This table gives 8 crystals of space group I-4m2 with their transverse speed of sound, elastic constant C33 and longitudinal speed of sound, calculated in CP2K 2026.2 with PBE+D3(BJ).

```
crystal   transverse speed of sound (km/s)  C33 (GPa)  longitudinal speed of sound (km/s)
Cd3SeS2                                1.7      65.94                                3.89
AlIn2As3                               2.4      84.01                                4.45
In3As2N                                2.1      85.54                                4.20
Al3SbAs2                               3.0      95.45                                5.35
Zn3SeS2                                2.6      95.98                                4.98
Al3As2N                                3.6     109.26                                6.41
Al3As2P                                3.6     116.05                                6.41
GaIn2N3                                3.1     192.27                                5.84
```

Crystals with a higher elastic constant C33 mostly have a higher longitudinal speed of sound, with some exceptions. Compare GaIn2N3 and Al3As2N. GaIn2N3 has a higher elastic constant C33 (192.27 GPa vs 109.26 GPa), but its longitudinal speed of sound is lower: 5.84 km/s vs 6.41 km/s. Of all entries, GaIn2N3 has the highest elastic constant C33, 192.27 GPa, and Cd3SeS2 the lowest elastic constant C33, 65.94 GPa. For the 3 crystals that contain nitrogen, mean elastic constant C33 is 129.02 GPa. For all others it is 91.49 GPa.